### Minimum direct gap and ionisation energy of films with (0001) faces

For 6 films with (0001) faces I calculated the minimum direct gap and ionisation energy with rSCAN, using GPAW 26.7.0, and collected the results below. Before these calculations, the structures had been relaxed with PBE.

| crystal | crystal structure | film | minimum direct gap (eV) | ionisation energy (eV) |
|---|---|---|---|---|
| In2Rh4S9(0001) | – | 8 Å, In at the surface | 1.316 | 5.7 |
| Al2Rh4S9(0001) | – | 8 Å, Al at the surface | 1.434 | 6.5 |
| Rh2S3(0001) | – | 8 Å, Rh at the surface | 0.583 | 5.3 |
| Ge(0001) | P6_3/mmc | 13.3 Å, H-capped | 0.367 | 4.6 |
| Rh4Ir2S9(0001) | – | 8 Å, Ir at the surface | 0.497 | 5.5 |
| Ga2O3(0001) | R-3c | 9.1 Å | 3.278 | 7.3 |

Ionisation energy and minimum direct gap tend to move together here. The crystals with a higher ionisation energy mostly show a larger minimum direct gap. Rh4Ir2S9(0001) and Rh2S3(0001) go against this. Rh4Ir2S9(0001) has the higher ionisation energy of the two (5.5 eV against 5.3 eV), yet its minimum direct gap is smaller: 0.497 eV against 0.583 eV. Ga2O3(0001) has the highest ionisation energy in the table at 7.3 eV, and Ge(0001) the lowest at 4.6 eV.